Below are the distance to the site's neighbours and change in volume per atom for 13 point defects in crystals that contain tin. All values come from PBE+D3(BJ) calculations that I ran in VASP.

\begin{tabular}{lrrrr}
\hline
crystal & crystal structure & defect & mean distance to neighbours (Å) & change in volume (\%) \\
\hline
Mo2Sn2SeS7 & P3m1 & 16.7\% Re & 2.42 & 0.1 \\
HfSnS4 & P2/m & Sc-doped, +1.5\% biaxial strain in the (100) plane, cell of 24 atoms & 2.59 & -2.2 \\
HfTiSn2S8 & P3m1 & In-doped, cell of 36 atoms & 2.60 & -1.0 \\
SnSeS & P3m1 & 11.1\% P, +0.75\% biaxial strain in the (0001) plane & 2.60 & -3.0 \\
Sn4SeS7 & Pm & 7.14\% P & 2.60 & -2.7 \\
TiSn3SeS7 & P3m1 & In-doped, cell of 36 atoms & 2.61 & -1.8 \\
PtSnS4 & P-3m1 & 11.1\% In, +2\% biaxial strain in the (0001) plane & 2.62 & -0.2 \\
ZrTi2SnS8 & C2/m & 6.25\% Cl & 2.68 & 1.2 \\
Pt2SnSe6 & P-3m1 & As-doped, cell of 36 atoms & 2.68 & -1.4 \\
SnTeS & P3m1 & Cl-doped, cell of 24 atoms & 2.83 & 1.6 \\
HfSn2S6 & C2/m & Br-doped, cell of 27 atoms & 2.87 & 2.3 \\
HfSnTe2S2 & P3m1 & Bi-doped, −0.5\% biaxial strain in the (0001) plane, cell of 24 atoms & 2.90 & 0.6 \\
Sn2SeS3 & P3m1 & 16.7\% Bi & 3.11 & 2.6 \\
\hline
\end{tabular}

Of all entries, Sn2SeS3 with 16.7% Bi shows the largest change in volume per atom (2.6 %), while SnSeS with 11.1% P shows the smallest change in volume per atom (−3.0 %). The data show a positive link between distance to the site's neighbours and change in volume per atom, although some crystals may not follow it. Not every crystal fits. Compared with Mo2Sn2SeS7 with 16.7% Re, In-doped TiSn3SeS7 has a larger distance to the site's neighbours (2.61 Å versus 2.42 Å) but a smaller change in volume per atom (−1.8 % versus 0.1 %). The distance to the site's neighbours of Sn4SeS7 with 7.14% P, 2.60 Å, is close to that of PtSnS4 with 11.1% In, 2.62 Å. Their changes in volume per atom are not close: −2.7 % for Sn4SeS7 with 7.14% P and −0.2 % for PtSnS4 with 11.1% In.